Formation energy and lattice parameter c of crystals of space group P6_3/mmc that contain bromine

For 6 crystals of space group P6_3/mmc that contain bromine, I ran r2SCAN calculations in VASP and collected the formation energy and lattice parameter c in the table below.

```json
[
  {"crystal": "CsCaBr3", "formation energy (eV/atom)": -2.3394, "c (Å)": 7.13},
  {"crystal": "NaBr", "formation energy (eV/atom)": -1.8508, "c (Å)": 5.92},
  {"crystal": "RbVBr3", "formation energy (eV/atom)": -1.7017, "c (Å)": 6.45},
  {"crystal": "RbCdBr3", "formation energy (eV/atom)": -1.5479, "c (Å)": 6.74},
  {"crystal": "RbNbBr3", "formation energy (eV/atom)": -1.3715, "c (Å)": 5.32},
  {"crystal": "RbTaBr3", "formation energy (eV/atom)": -1.1990, "c (Å)": 5.28}
]
```

The formation energy and the lattice parameter c tend to move in opposite directions in this table. RbCdBr3 has a higher formation energy than NaBr (−1.5479 eV/atom vs. −1.8508 eV/atom), yet the lattice parameter c of RbCdBr3 is larger: 6.74 Å vs. 5.92 Å. Replacing one element by the next one down its group decreases the lattice parameter c at each step: RbVBr3 6.45 Å, RbNbBr3 5.32 Å, RbTaBr3 5.28 Å. The lattice parameter c ranges from 5.28 Å for RbTaBr3 up to 7.13 Å for CsCaBr3.